### Table of calculated band gaps: crystals of four elements

Listed below are the band gaps of 10 crystals of four elements, as calculated with GLLB-SC in GPAW. The crystal structures had previously been relaxed with PBE. The mean atomic mass is not a result of the calculations but follows directly from the chemical formula.

```
crystal             band gap (eV)  mean atomic mass (u)
BaCdSbF (P4/nmm)              0.5                  97.6
Ge2SnTe2Se (Cm)               0.5                  99.7
Zn4TeSe2S (Pm)                1.3                  72.4
CdPbSeS (P3m1)                2.1                 107.7
Mg4Te2SeS (Imm2)              2.6                  57.9
PbSbAsO6 (P312)               3.4                  55.5
Ba2ZrTiO6 (Pmm2)              4.5                  51.0
ZrHfPb2O6 (P4/mmm)            4.7                  78.0
YScNb2O8 (P1)                 5.1                  37.3
ZrHf2TiO8 (I-42m)             5.6                  52.0
```

Across the table, a larger band gap mostly coincides with a lower mean atomic mass. The tendency does not hold for CdPbSeS and BaCdSbF. With a band gap of 2.1 eV, CdPbSeS exceeds BaCdSbF (0.5 eV), but its mean atomic mass, 107.7 u, is higher than that of BaCdSbF, 97.6 u.